This table holds the calculated Poisson's ratio, maximum zone-centre phonon frequency without LO shift and basal-plane phonon-limited resistivity at 300 K of 12 crystals that contain titanium. The calculations were done in the unnamed plane-wave code at the PBEsol level.

```
crystal    structure  Poisson's ratio  max. phonon at Γ, no LO shift (cm⁻¹)  basal-plane phonon-limited resistivity at 300 K (μΩ cm)
ZrHfTi2N4      I-4m2            0.244                                   578                                                     20.3
TiTaN           P3m1            0.275                                   579                                                     24.8
TiMo3N4        P-3m1            0.241                                   620                                                     20.6
TiVMo2N4        P3m1            0.226                                   637                                                     43.0
Ti4InGeC2      P-6m2            0.206                                   649                                                     15.1
TiTa2NbC4      I-4m2            0.213                                   663                                                     16.1
HfTi2CN2        I4mm            0.211                                   664                                                     15.4
TiNbCN        I4_1md            0.224                                   667                                                     15.6
HfTi2C2N       P-3m1            0.201                                   672                                                     14.4
Ti4CN2         I-4m2            0.275                                   676                                                     35.9
ZrTi2WC4       I-4m2            0.213                                   696                                                     40.7
Ti2Mo2CN       I-4m2            0.298                                   760                                                     77.3
```

The basal-plane phonon-limited resistivity at 300 K is highest for Ti2Mo2CN (77.3 μΩ cm) and lowest for HfTi2C2N (14.4 μΩ cm). On the whole, a higher Poisson's ratio tends to come with a higher basal-plane phonon-limited resistivity at 300 K. An exception: ZrHfTi2N4 has a Poisson's ratio of 0.244 and ZrTi2WC4 one of 0.213, so the Poisson's ratio of ZrHfTi2N4 is higher. Even so, the basal-plane phonon-limited resistivity at 300 K of ZrHfTi2N4 (20.3 μΩ cm) is lower than that of ZrTi2WC4 (40.7 μΩ cm). The mean basal-plane phonon-limited resistivity at 300 K is 47.0 μΩ cm for the 3 crystals that contain molybdenum and 22.0 μΩ cm for all others.